Calculated ionisation energy, mean nearest-neighbour distance, layer spacing and energy above the bulk for sheets that contain chlorine

Calculated with r2SCAN+rVV10 in VASP 6.6.1, the ionisation energy, mean nearest-neighbour distance, layer spacing and energy above the bulk of 6 sheets that contain chlorine are collected in the table below.

```
crystal	ionisation energy (eV)	mean nearest-neighbour distance (Å)	layer spacing (Å)	energy above the bulk (J/m²)
CrClO	6.43	2.0911	7.718	0.25
Sc2CCl2	6.14	2.4352	8.871	0.25
CrCl3	7.38	2.3441	5.763	0.23
Mg3ICl5	7.51	2.5370	6.363	0.15
ZrNCl	6.86	2.3383	9.218	0.25
CoCl2	6.90	2.4265	5.753	0.24
```

The highest ionisation energy in the table belongs to Mg3ICl5 (7.51 eV), the lowest to Sc2CCl2 (6.14 eV). The table shows a tendency for a higher ionisation energy to go along with a lower energy above the bulk.